Calculated data: minimum direct gap and minimum optical phonon frequency of 9 crystals that contain oxygen. Method: optB86b-vdW. Program: VASP.

```
crystal         structure  minimum direct gap (eV)  min. optical phonon at Γ (cm⁻¹)
CO2                  Cmce                    7.012                               64
TiO2               rutile                    1.785                               72
PbO                P4/nmm                    2.150                               82
ZrHfO4              P-4m2                    4.348                               90
HfO2               rutile                    3.914                               96
TiO2             I4_1/amd                    2.401                              136
LaAlO3   cubic perovskite                    3.674                              158
SrCaO4               I422                    2.997                              170
Ca2SiO4            I4/mmm                    5.130                              198
```

No clear trend connects minimum optical phonon frequency with minimum direct gap for these crystals. For minimum optical phonon frequency, the top value is 198 cm⁻¹, for Ca2SiO4. The bottom value is 64 cm⁻¹, for CO2.